## Density, transverse speed of sound and maximum zone-centre phonon frequency without LO shift for a set of crystals that contain palladium

For 12 crystals that contain palladium I computed density, transverse speed of sound and maximum zone-centre phonon frequency without LO shift at the MEAM level in LAMMPS. The table gives the values.

| crystal | structure | density (g/cm³) | transverse speed of sound (km/s) | max. phonon at Γ, no LO shift (cm⁻¹) |
|---|---|---|---|---|
| Co3Pd | C2/m | 9.619 | 3.69 | 323.8 |
| Cu4Pd | I4/m | 10.021 | 2.24 | 209.5 |
| Co5Pd3 | C2/m | 10.003 | 3.23 | 338.6 |
| NiPd | C2/m | 10.482 | 2.43 | 244.8 |
| Cu2Pd5 | C2/m | 11.455 | 1.96 | 210.1 |
| Co5Pd3 | P-6m2 | 10.108 | 2.72 | 294.6 |
| NiPd | WC type | 10.376 | 2.53 | 230.4 |
| V4Pd5 | I4/mmm | 9.404 | 2.42 | 239.4 |
| Co3Pd2 | C2/m | 10.246 | 3.52 | 308.6 |
| Ni3Pd | Pmmn | 9.711 | 2.79 | 267.3 |
| Co5Pd3 | Pm | 10.115 | 3.12 | 313.9 |
| NiPd | P4/mmm | 10.447 | 2.52 | 244.2 |

Of all the crystals, Co3Pd has the highest transverse speed of sound, at 3.69 km/s, and Cu2Pd5 has the lowest, at 1.96 km/s. On the whole, a higher maximum zone-centre phonon frequency without LO shift goes with a higher transverse speed of sound in this table.

NiPd (C2/m) and NiPd (WC type) are an exception. NiPd (C2/m) has the higher maximum zone-centre phonon frequency without LO shift (244.8 cm⁻¹ against 230.4 cm⁻¹). Yet its transverse speed of sound is lower, at 2.43 km/s against 2.53 km/s. The mean transverse speed of sound is 3.26 km/s for the 5 crystals that contain cobalt and 2.41 km/s for those that do not.